Results for crystals of space group I-4: volume per atom and effective electron mass

Below are calculated values for 6 crystals of space group I-4. The table gives the volume per atom and effective electron mass, computed with r2SCAN in VASP. The mean atomic mass column is not computed. It is fixed by the chemical formula.

```json
[
  {"crystal": "YScGa2N4", "mean atomic mass (u)": 41.17, "volume per atom (Å³)": 13.69, "electron mass (mₑ)": 0.57},
  {"crystal": "SrCaGaSbO6", "mean atomic mass (u)": 41.52, "volume per atom (Å³)": 11.90, "electron mass (mₑ)": 0.33},
  {"crystal": "MgCuAgSiS4", "mean atomic mass (u)": 44.01, "volume per atom (Å³)": 19.99, "electron mass (mₑ)": 0.26},
  {"crystal": "Na2AlBSe4", "mean atomic mass (u)": 49.96, "volume per atom (Å³)": 22.88, "electron mass (mₑ)": 0.24},
  {"crystal": "BaCaZrHfO6", "mean atomic mass (u)": 54.31, "volume per atom (Å³)": 13.81, "electron mass (mₑ)": 0.91},
  {"crystal": "Al2CuAuSe4", "mean atomic mass (u)": 78.80, "volume per atom (Å³)": 22.85, "electron mass (mₑ)": 0.13}
]
```

The volume per atom and the effective electron mass tend to move in opposite directions. A larger volume per atom usually comes with a smaller effective electron mass. An exception to the trend: BaCaZrHfO6 has a larger volume per atom than SrCaGaSbO6 (13.81 Å³ against 11.90 Å³), but a larger effective electron mass (0.91 mₑ against 0.33 mₑ). Of all crystals in the table, BaCaZrHfO6 has the largest effective electron mass and Al2CuAuSe4 the smallest.